We compute the maximum zone-centre phonon frequency without LO shift and mean nearest-neighbour distance of 18 crystals of space group P3m1 that contain oxygen with PET-OMat-S, using UPET, and collect the results in the table below.

| crystal | max. phonon at Γ, no LO shift (cm⁻¹) | mean nearest-neighbour distance (Å) |
|---|---|---|
| FeCuSeO | 380 | 2.1151 |
| Cd3SnO4 | 445 | 2.2152 |
| Mg2CdHg3O6 | 448 | 2.2990 |
| CoCu4O5 | 458 | 1.9565 |
| CdCu2O3 | 473 | 1.9973 |
| LaYO3 | 480 | 2.3321 |
| ZnCd2SnO4 | 489 | 2.1573 |
| MgMnO2 | 496 | 2.0229 |
| Mg2CdCu3O6 | 497 | 2.1488 |
| MnZnCd2O4 | 516 | 2.1028 |
| MgCu3O4 | 564 | 1.9599 |
| MgHgO2 | 566 | 2.0582 |
| LaScO3 | 578 | 2.1948 |
| Mg3CdO4 | 614 | 2.0146 |
| Mg4WSiO8 | 860 | 1.8788 |
| Si2GePbO8 | 1166 | 1.6710 |
| HfSi2GeO8 | 1183 | 1.6652 |
| WSi2GeO8 | 1191 | 1.6661 |

With 1191 cm⁻¹, WSi2GeO8 reaches the highest maximum zone-centre phonon frequency without LO shift of the set. FeCuSeO marks the other end with 380 cm⁻¹. The mean nearest-neighbour distance and the maximum zone-centre phonon frequency without LO shift run in opposite directions: where the mean nearest-neighbour distance is larger, the maximum zone-centre phonon frequency without LO shift is usually lower. The trend does not hold for LaScO3 and CoCu4O5. Although the mean nearest-neighbour distance of LaScO3 is larger (2.1948 Å against 1.9565 Å), its maximum zone-centre phonon frequency without LO shift is higher (578 cm⁻¹ against 458 cm⁻¹). LaYO3 and FeCuSeO form another exception. LaYO3 has the larger mean nearest-neighbour distance (2.3321 Å versus 2.1151 Å), yet its maximum zone-centre phonon frequency without LO shift is higher (480 cm⁻¹ versus 380 cm⁻¹). The 3 crystals that contain germanium have a mean maximum zone-centre phonon frequency without LO shift of 1180 cm⁻¹, and the remaining ones a mean maximum zone-centre phonon frequency without LO shift of 524 cm⁻¹.